# The minimum direct gap and volume per atom of crystals of two elements

For 11 crystals of two elements, the table gives the minimum direct gap and volume per atom. The values come from calculations with PBE+D3(BJ), carried out in VASP 6.6.1.

| crystal | structure | minimum direct gap (eV) | volume per atom (Å³) |
|---|---|---|---|
| Ta2Se5 | Pmmn | 0.80 | 31.144 |
| CuBr | P4/nmm | 0.93 | 20.996 |
| GeS2 | CdI2 type | 1.22 | 19.294 |
| SeS | P1 | 1.30 | 23.850 |
| CuI | R3m | 1.29 | 26.621 |
| MgCl2 | Pmma | 4.36 | 22.683 |
| SnO2 | P4_2/mnm | 0.79 | 12.410 |
| H2O | C222_1 | 5.68 | 8.490 |
| AgI | wurtzite | 1.37 | 34.293 |
| AgP2 | P2_1/c | 0.64 | 18.219 |
| BaI2 | P-62m | 2.95 | 40.811 |

- Among these crystals, H2O reaches the largest minimum direct gap. The crystal with the smallest minimum direct gap is AgP2.
- The minimum direct gap and the volume per atom show no clear relation in this table.
- Similar minimum direct gaps need not mean similar volumes per atom. For Ta2Se5 and SnO2 the minimum direct gap is 0.80 eV and 0.79 eV, while the volume per atom is 31.144 Å³ and 12.410 Å³.